### Width of the top valence band and band gap for a set of crystals that contain oxygen

So far, 16 crystals that contain oxygen have been calculated with PBE in the unnamed plane-wave code, and their width of the top valence band and band gap are listed in the table.

| crystal | top valence band width (eV) | band gap (eV) |
|---|---|---|
| Ga2O3 (C2/m) | 0.6 | 2.01 |
| Al2O3 (corundum) | 0.6 | 5.86 |
| Cu2O (Pn-3m) | 0.7 | 0.48 |
| SiO2 (P6_222) | 0.6 | 5.55 |
| YOF (R-3m) | 0.5 | 4.99 |
| HgO (P3_121) | 0.5 | 1.62 |
| HfO2 (P4_2/nmc) | 0.9 | 4.67 |
| BaSnO3 (cubic perovskite) | 1.0 | 0.48 |
| InGaZnO4 (R3m) | 0.5 | 1.11 |
| ZrO2 (Pca2_1) | 0.8 | 3.86 |
| LiNbO3 (R-3c) | 0.4 | 2.50 |
| Cs2O2 (Immm) | 0.6 | 1.67 |
| TeO2 (P4_12_12) | 0.8 | 2.90 |
| SrO (rock salt) | 1.1 | 3.33 |
| LiNbO3 (R3c) | 0.3 | 3.54 |
| ZrO2 (fluorite) | 1.6 | 3.32 |

Here, band gap seems unrelated to width of the top valence band. The largest width of the top valence band in the table belongs to ZrO2 (fluorite), at 1.6 eV, and the smallest to LiNbO3 (R3c), at 0.3 eV.